# Table of gap between filled and empty levels and distance to the site's neighbours for point defects in crystals that contain oxygen

This entry holds the gap between filled and empty levels and distance to the site's neighbours of 9 point defects in crystals that contain oxygen, as calculated with r2SCAN+SOC in the unnamed code.

```
crystal,crystal structure,defect,gap between filled and empty levels (eV),mean distance to neighbours (Å)
WMoO6,P4cc,"V-doped, cell of 32 atoms",0.0,1.82
MgBi2O6,P4_2/mnm,"As-doped, cell of 36 atoms",0.1,1.88
Bi2SeO2,I4/mmm,25% Ga,0.7,1.90
WO3,P4/ncc,12.5% In,0.0,2.06
AlGa3O6,R3,"Zr-doped, cell of 40 atoms",0.0,2.09
LiTaO3,R3c,"Sb-doped, cell of 70 atoms",0.0,2.24
LuVO4,I4_1/a,12.5% Se,1.4,2.27
BaIn2O4,P2_1/m,"Tl-doped, cell of 28 atoms",2.4,2.30
BaY2O4,spinel,"Rb-doped, cell of 56 atoms",0.0,2.61
```

Knowing the gap between filled and empty levels of a crystal here says little about its distance to the site's neighbours.